For 9 crystals that contain molybdenum, I give the density, formation energy and mean nearest-neighbour distance below. These are calculated values, obtained with r2SCAN+D3(BJ) as implemented in the unnamed plane-wave code. The column for mean atomic mass is derived from each formula, not computed.

| crystal | structure | density (g/cm³) | formation energy (eV/atom) | mean atomic mass (u) | mean nearest-neighbour distance (Å) |
|---|---|---|---|---|---|
| Mo2TeSe2S | P3m1 | 6.747 | −0.68 | 84.9 | 2.521 |
| WMoSeS3 | Pm | 6.784 | −0.95 | 75.8 | 2.421 |
| TaMo3S8 | P-6m2 | 5.495 | −1.11 | 60.4 | 2.417 |
| WMo3S8 | Pmm2 | 5.624 | −1.05 | 60.7 | 2.400 |
| VMo3S8 | Pm | 4.639 | −0.91 | 49.6 | 2.381 |
| PtMoSeS3 | Pm | 6.786 | −0.29 | 77.7 | 2.366 |
| TiMoN | I4_1md | 7.411 | −0.96 | 52.6 | 2.060 |
| MoN | zinc blende | 7.430 | −0.14 | 55.0 | 1.998 |
| ZrMo2O8 | P-3m1 | 3.914 | −2.53 | 37.4 | 1.781 |

The formation energy and the density tend to rise together in this table. I note an exception in Mo2TeSe2S and TiMoN. The formation energy is −0.68 eV/atom for Mo2TeSe2S and −0.96 eV/atom for TiMoN, and the density is 6.747 g/cm³ and 7.411 g/cm³, so the density of Mo2TeSe2S is lower.